The ionisation energy, band gap and surface energy of films with (010) faces, as calculated

Below are the ionisation energy, band gap and surface energy of 8 films with (010) faces, all calculated with PBE in VASP.

| crystal | crystal structure | film | ionisation energy (eV) | band gap (eV) | surface energy (J/m²) |
|---|---|---|---|---|---|
| Sn3Te2(010) | P2_1/m | 4.0 Å | 4.62 | 0.29 | 0.141 |
| B2AsN(010) | C2/m | 6.5 Å | 5.03 | 0.31 | 0.347 |
| Si3GeC4(010) | Cm | 7.1 Å | 4.97 | 0.34 | 0.949 |
| Al5GaAs4P2(010) | Cm | 12.0 Å | 5.31 | 1.07 | 0.795 |
| AlIn4As5(010) | Cm | 4.3 Å | 5.20 | 1.62 | 0.390 |
| HfSnO4(010) | Cmmm | 13.8 Å | 7.30 | 1.68 | 1.076 |
| CaMgC4(010) | Cm | 5.5 Å | 5.87 | 2.46 | 0.512 |
| Li2TaNbO6(010) | Amm2 | 6.6 Å | 7.76 | 3.90 | 0.113 |

On the whole, the ionisation energy rises with the band gap in this table. Compare Si3GeC4(010) with B2AsN(010). The band gap of Si3GeC4(010) is larger (0.34 eV against 0.31 eV), and still its ionisation energy of 4.97 eV is lower than that of B2AsN(010), which is 5.03 eV. In terms of band gap, the range runs from 0.29 eV for Sn3Te2(010) up to 3.90 eV for Li2TaNbO6(010).